For 7 crystals of space group Cc, the band gaps were calculated with optB86b-vdW. The calculations were performed with VASP 6.6.1, and the results are collected in the table. Prior to these calculations, all structures had been relaxed with PBE. Unlike the other columns, the mean atomic mass is not obtained from the calculations but from the formula of each crystal.

| crystal | mean atomic mass (u) | band gap (eV) |
|---|---|---|
| GeTe4C | 99 | 0.318 |
| Si3Ge3N8 | 30 | 3.115 |
| Au2PbS3 | 116 | 0.336 |
| GeSe4C | 67 | 1.178 |
| GeCO4 | 25 | 3.276 |
| Ge2SiN4 | 33 | 2.386 |
| ZrHf3N2 | 109 | 0.000 |

With 3.276 eV, GeCO4 has the largest band gap of all crystals in the table, whereas the band gap of ZrHf3N2 is smallest, at 0.000 eV. Where the band gap is larger, the mean atomic mass is mostly lower. One deviation from the trend is found when Au2PbS3 is compared with GeTe4C: with a larger band gap (0.336 eV against 0.318 eV), Au2PbS3 nevertheless has a mean atomic mass that is higher (116 u against 99 u).